We calculated the density of states near the Fermi level and minimum optical phonon frequency for 6 crystals that contain niobium and collected the results in the table below. The method was vdW-DF-C09, and the program was SIESTA.

```
crystal  structure  DOS within 0.2 eV of the Fermi level (states/eV per atom)  min. optical phonon at Γ (cm⁻¹)
NbAgP2        R-3m                                                       0.37                            -31.4
NbTe2    CdI2 type                                                       0.67                            113.5
TaNbN2       P-6m2                                                       0.08                            151.9
Ti3NbN4      Pm-3m                                                       0.42                            203.7
NbS2     CdI2 type                                                       0.55                            228.3
NbP        WC type                                                       0.27                            341.6
```

In this set of crystals, the density of states near the Fermi level told us little about the minimum optical phonon frequency. We saw no clear pattern between them. The highest minimum optical phonon frequency in the table belonged to NbP, with 341.6 cm⁻¹, and the lowest to NbAgP2, with -31.4 cm⁻¹. In the table above, a negative phonon frequency stood for an imaginary frequency. Such a value showed that the structure was not stable in this form.